Table of volume per atom and density for crystals that contain zinc

Calculations with PET-MAD-S 1.6 in UPET 0.3.1 provided the volume per atom and density of the 10 crystals that contain zinc listed here. The column with the mean atomic mass follows from the formula alone.

```json
[
  {"crystal": "ZnCdO2", "structure": "P3m1", "mean atomic mass (u)": 52, "volume per atom (Å³)": 13.9, "density (g/cm³)": 6.3},
  {"crystal": "Zn3AlGa4", "structure": "Imm2", "mean atomic mass (u)": 63, "volume per atom (Å³)": 17.7, "density (g/cm³)": 5.9},
  {"crystal": "ZnHgSe2", "structure": "P3m1", "mean atomic mass (u)": 106, "volume per atom (Å³)": 26.1, "density (g/cm³)": 6.7},
  {"crystal": "HfZnCdPd", "structure": "Pmmm", "mean atomic mass (u)": 116, "volume per atom (Å³)": 17.5, "density (g/cm³)": 10.9},
  {"crystal": "ZnAgPt2", "structure": "Pmmm", "mean atomic mass (u)": 141, "volume per atom (Å³)": 15.4, "density (g/cm³)": 15.2},
  {"crystal": "Zn2SeS", "structure": "Pmc2_1", "mean atomic mass (u)": 60, "volume per atom (Å³)": 21.2, "density (g/cm³)": 4.7},
  {"crystal": "SrZn5", "structure": "P6/mmm", "mean atomic mass (u)": 69, "volume per atom (Å³)": 18.2, "density (g/cm³)": 6.3},
  {"crystal": "Mg2ZnCdS4", "structure": "Pm", "mean atomic mass (u)": 44, "volume per atom (Å³)": 22.5, "density (g/cm³)": 3.3},
  {"crystal": "TiZnCu2S4", "structure": "I-42m", "mean atomic mass (u)": 46, "volume per atom (Å³)": 18.8, "density (g/cm³)": 4.1},
  {"crystal": "Li4Zn4Sb3P", "structure": "P-43m", "mean atomic mass (u)": 57, "volume per atom (Å³)": 19.7, "density (g/cm³)": 4.8}
]
```

Of the crystals listed, ZnAgPt2 has the highest density (15.2 g/cm³) and Mg2ZnCdS4 the lowest (3.3 g/cm³). The mean atomic mass and the density tend to rise together: a higher mean atomic mass usually comes with a higher density. Zn2SeS does not follow this tendency: its mean atomic mass is higher than that of ZnCdO2 (60 u compared with 52 u), yet its density is lower (4.7 g/cm³ compared with 6.3 g/cm³). The volume per atom is 21.2 Å³ for Zn2SeS and 13.9 Å³ for ZnCdO2. This difference explains why Zn2SeS is the less dense crystal despite its heavier atoms. Of the crystals in the table, 3 contain sulfur. Their mean density is 4.0 g/cm³, while the others average 8.0 g/cm³.